# Calculated effective hole mass, density and mean nearest-neighbour distance of crystals that contain scandium

Calculations with PBE in CP2K gave the effective hole mass, density and mean nearest-neighbour distance of 9 crystals that contain scandium, which are listed in the table. Mean atomic masses were taken from the chemical formulas, not from the calculations.

```
crystal             hole mass (mₑ)  density (g/cm³)  mean atomic mass (u)  mean nearest-neighbour distance (Å)
Sc2GeTe2S2 (I-4m2)            0.26             4.60                  68.8                                2.694
Sc2GeTe2S2 (Imm2)             0.34             4.10                  68.8                                2.562
Sc3BiTe4Se2 (Pm)              0.36             5.34                 101.2                                2.800
YScInN3 (I4mm)                0.37             6.06                  48.5                                2.279
Sc3InN4 (R-3m)                0.40             5.32                  38.2                                2.269
YScO3 (R-3c)                  0.77             4.75                  36.4                                2.115
Ba2ScTaO6 (P4/mmm)            1.59             6.90                  59.7                                2.184
LuSc2AlO6 (R3)                1.91             5.65                  38.8                                2.005
ScZnInO4 (R3m)                2.04             5.22                  41.3                                2.058
```

Crystals with a larger mean nearest-neighbour distance mostly had a smaller effective hole mass. Sc3BiTe4Se2 and Sc2GeTe2S2 (I-4m2) went against this tendency. Sc3BiTe4Se2 had the larger mean nearest-neighbour distance (2.800 Å against 2.694 Å), yet its effective hole mass (0.36 mₑ) was larger than that of Sc2GeTe2S2 (I-4m2) (0.26 mₑ). The largest effective hole mass in the table belonged to ScZnInO4 (2.04 mₑ), the smallest to Sc2GeTe2S2 (I-4m2) (0.26 mₑ).